# Table of effective electron masses for crystals of three elements

The table lists effective electron masses for 8 crystals of three elements, calculated with rev-vdW-DF2 in CP2K. All structures had been relaxed with PBE before these calculations. The mean atomic mass follows directly from the formula of each crystal and is not a result of the calculations.

```
crystal	structure	electron mass (mₑ)	mean atomic mass (u)
ZrTi3O8	C222	0.66	30.23
Li6BrF5	P2/m	0.73	18.04
HfSn3O8	Pmmm	0.23	55.22
ZrSi5C6	R3	0.48	25.31
Ge3SnO8	C2/m	0.18	38.72
Na3HF2	C2/m	1.03	18.00
AgAuSe	Cmme	0.52	127.94
Sc4InN5	Immm	0.31	36.47
```

The table shows a tendency for the mean atomic mass to be lower in crystals whose effective electron mass is larger. Against the trend, AgAuSe, although its effective electron mass (0.52 mₑ) is larger than that of Ge3SnO8 (0.18 mₑ), has a mean atomic mass of 127.94 u, which is higher than the 38.72 u of Ge3SnO8. The largest effective electron mass in the table belongs to Na3HF2 (1.03 mₑ), the smallest effective electron mass to Ge3SnO8 (0.18 mₑ). Mean effective electron mass: 0.36 mₑ for the 3 crystals that contain oxygen, 0.61 mₑ for the rest.